Results for crystals of two elements: elastic constant C12 and Fermi velocity

We calculated elastic constant C12 and Fermi velocity for 8 crystals of two elements with PBEsol in GPAW, and the results are collected in the table below.

```
crystal               C12 (GPa)  mean Fermi velocity (×10⁵ m/s)
NbSi2 (I4/mmm)              149                             6.7
NiO (rock salt)             152                             3.6
SiPb3 (P-4m2)                27                             6.4
Ag3Pd (P-6m2)               119                             8.6
Li3In (Fm-3m)                23                             8.5
NbGe (rock salt)             46                             4.9
GePb (wurtzite)              29                             4.2
Cd2Pt (antifluorite)         89                            10.5
```

There is no obvious pattern connecting elastic constant C12 with Fermi velocity in the table. For elastic constant C12, the range runs from 23 GPa for Li3In up to 152 GPa for NiO.